# Calculated reflectance at 589 nm, Poisson's ratio and extinction coefficient at 193 nm of crystals with the rock-salt structure

Below are the calculated reflectance at 589 nm, Poisson's ratio and extinction coefficient at 193 nm of 8 crystals with the rock-salt structure. All values come from PBEsol calculations in VASP 6.6.1.

\begin{tabular}{lrrr}
\hline
crystal & reflectance at 589 nm (\%) & Poisson's ratio & extinction coefficient at 193 nm \\
\hline
HgS & 38.36 & 0.386 & 1.5 \\
CdO & 22.91 & 0.349 & 1.6 \\
ZnSe & 33.13 & 0.299 & 2.1 \\
ZnS & 30.75 & 0.284 & 2.4 \\
SnSe & 68.31 & 0.273 & 1.5 \\
PbSe & 57.70 & 0.263 & 1.3 \\
ZrN & 93.44 & 0.255 & 1.8 \\
SnTe & 73.05 & 0.231 & 2.2 \\
\hline
\end{tabular}

- In general, the reflectance at 589 nm is lower where the Poisson's ratio is higher.
- The tendency fails for HgS and ZnS. Although HgS has the higher Poisson's ratio, 0.386 against 0.284, its reflectance at 589 nm of 38.36 % is higher than the 30.75 % of ZnS.
- In this set, SnTe has the lowest Poisson's ratio, 0.231, and HgS the highest, 0.386.